## Crystals of space group R-3m: density and volume per atom

For 8 crystals of space group R-3m, this entry gives density and volume per atom as obtained from MACE-MPA-0 calculations in MACE. Being fixed by the formula, the mean atomic mass is listed for reference and was not calculated.

| crystal | mean atomic mass (u) | density (g/cm³) | volume per atom (Å³) |
|---|---|---|---|
| Ge2TeS | 76.2 | 5.390 | 23.5 |
| Sn2SbBr | 109.8 | 5.682 | 32.1 |
| Zr5SnN8 | 49.1 | 5.898 | 13.8 |
| ZrVC2 | 41.5 | 6.297 | 11.0 |
| SrCu4As2 | 70.2 | 6.753 | 17.3 |
| ZnCdO2 | 52.4 | 7.371 | 11.8 |
| ZnAg | 86.6 | 8.755 | 16.4 |
| Au | 197.0 | 18.080 | 18.1 |

Sn2SbBr shows the largest volume per atom in the table (32.1 Å³), while ZrVC2 shows the smallest (11.0 Å³). In most cases, a crystal whose volume per atom is larger also has a higher mean atomic mass. Ge2TeS runs against this tendency: its volume per atom of 23.5 Å³ is larger than that of ZnAg (16.4 Å³), yet its mean atomic mass, 76.2 u, is lower than the 86.6 u of ZnAg.